Distance to the site's neighbours, change in volume per atom, substitution energy and density of states near the Fermi level of point defects in crystals that contain ruthenium

Calculations with r2SCAN in VASP gave the distance to the site's neighbours, change in volume per atom, substitution energy and density of states near the Fermi level of 13 point defects in crystals that contain ruthenium. The table below shows the results.

```
crystal	crystal structure	defect	mean distance to neighbours (Å)	change in volume (%)	substitution energy (eV)	DOS within 0.4 eV of the Fermi level (states/eV per atom)
RuReB4	P-6m2	Mn-doped, cell of 24 atoms	2.16	-1.6	0.321	0.198
LaRu4P12	Im-3	Co-doped, cell of 34 atoms	2.30	-1.1	0.217	0.170
Al2CuRu	P4/mmm	Si-doped, cell of 32 atoms	2.52	-0.4	0.723	0.366
Ti2TaNbRu4	R-3m	W-doped, cell of 32 atoms	2.71	-0.3	1.318	1.071
Ru4AsP	P4mm	Ge-doped, cell of 24 atoms	2.60	-0.1	0.081	0.951
NbAlRu2	Heusler	Ga-doped, cell of 32 atoms	2.68	0.0	0.646	0.069
RuSi	CsCl type	Ga-doped, cell of 32 atoms	2.57	0.3	0.131	0.127
TaNbRu6	P4/mmm	Ag-doped, cell of 32 atoms	2.79	0.5	0.879	1.026
RuWO5	Pmma	Nb-doped, cell of 28 atoms	1.94	0.8	-1.958	0.182
Ni2Ir3RuSi3	P3m1	Ag-doped, cell of 36 atoms	2.69	1.0	1.870	0.653
PtRu2	R32	Au-doped, cell of 24 atoms	2.77	1.3	1.310	1.137
RuO2	P4_2/mnm	Nb-doped, cell of 24 atoms	1.98	2.0	-5.074	0.586
ThRu2Ge2	I4/mmm	Bi-doped, cell of 25 atoms	2.68	2.8	1.976	0.434
```

Most crystals with a higher substitution energy also show a larger distance to the site's neighbours. The tendency does not hold for Bi-doped ThRu2Ge2 and Ag-doped TaNbRu6. The substitution energy of Bi-doped ThRu2Ge2 is higher: 1.976 eV against 0.879 eV. But its distance to the site's neighbours is smaller: 2.68 Å against 2.79 Å. Each defect is neutral. Its energy is given for atoms exchanged with the pure elements.